A table of band gaps for crystals that contain lanthanum

We start with 7 crystals that contain lanthanum. Their band gaps were calculated with LDA in FLEUR, and the table shows the results. The structures themselves come from an earlier relaxation with r2SCAN, not from the method used for the properties. Unlike the other columns, the mean atomic mass needs no calculation of this kind, since it is fixed by the formula.

| crystal | mean atomic mass (u) | band gap (eV) |
|---|---|---|
| La2SeS (P4/mmm) | 97 | 0.0 |
| La2GaIn (P4/mmm) | 116 | 0.0 |
| LaZn (CsCl type) | 102 | 0.0 |
| La2Se3 (P-3m1) | 103 | 1.7 |
| La2S3 (P-3m1) | 75 | 2.1 |
| KLaHf2O6 (P4/mmm) | 63 | 3.4 |
| La2O3 (P-3m1) | 65 | 3.7 |

- As a rule, though not without exceptions, the crystals whose band gap is larger have a lower mean atomic mass.
- Look at La2Se3 and La2SeS to see that the rule is not strict: La2Se3 has a larger band gap (1.7 eV against 0.0 eV), but a higher mean atomic mass (103 u against 97 u).
- In the series La2O3 3.7 eV, La2S3 2.1 eV, La2Se3 1.7 eV, only one element changes, moving down its group of the periodic table, and the band gap decreases each time.

Band gaps calculated with LDA are usually smaller than measured ones.